### Oxygen vacancies, computed gap between filled and empty levels, outward shift of the neighbours and maximum shift of a host atom

This table covers 9 oxygen vacancies. The columns give gap between filled and empty levels, outward shift of the neighbours and maximum shift of a host atom, calculated with PBEsol in VASP.

```
crystal	crystal structure	defect	gap between filled and empty levels (eV)	mean outward shift of neighbours (Å)	max. shift of a host atom (Å)
Si2GeSnO8	Immm	O vacancy (next to 2 Si), cell of 35 atoms	2.26	0.16	0.8
Ba2Hf7O16	R-3	O vacancy (site 3 of 4), cell of 24 atoms	0.97	-0.02	0.1
SiGe3O8	C2/m	O vacancy (site 3 of 3), cell of 35 atoms	2.33	0.00	0.3
NaCaSiHO4	P2_1	O vacancy (site 1 of 4), cell of 31 atoms	3.08	-0.14	0.3
Si2N2O	Cmc2_1	O vacancy, cell of 29 atoms	4.31	-0.25	0.3
SiO2	C2	O vacancy (site 4 of 5), cell of 23 atoms	4.79	-0.28	0.3
AlGa3O6	Cm	O vacancy (site 1 of 6), cell of 29 atoms	2.62	-0.12	0.3
WMoO6	P2_1	O vacancy (site 1 of 12), cell of 31 atoms	0.00	0.43	0.4
Hf2SiSnO8	Immm	O vacancy (next to 2 Hf and 1 Sn), cell of 35 atoms	1.85	-0.06	0.5
```

Where the outward shift of the neighbours is larger, the gap between filled and empty levels is mostly smaller. The O vacancy in Si2GeSnO8 and the O vacancy in Ba2Hf7O16 break the trend. The outward shift of the neighbours is larger for the O vacancy in Si2GeSnO8 (0.16 Å) than for the O vacancy in Ba2Hf7O16 (-0.02 Å). The gap between filled and empty levels is larger for the O vacancy in Si2GeSnO8 (2.26 eV) than for the O vacancy in Ba2Hf7O16 (0.97 eV). The O vacancy in SiO2 has the largest gap between filled and empty levels in the table, 4.79 eV. The smallest gap between filled and empty levels belongs to the O vacancy in WMoO6, with 0.00 eV.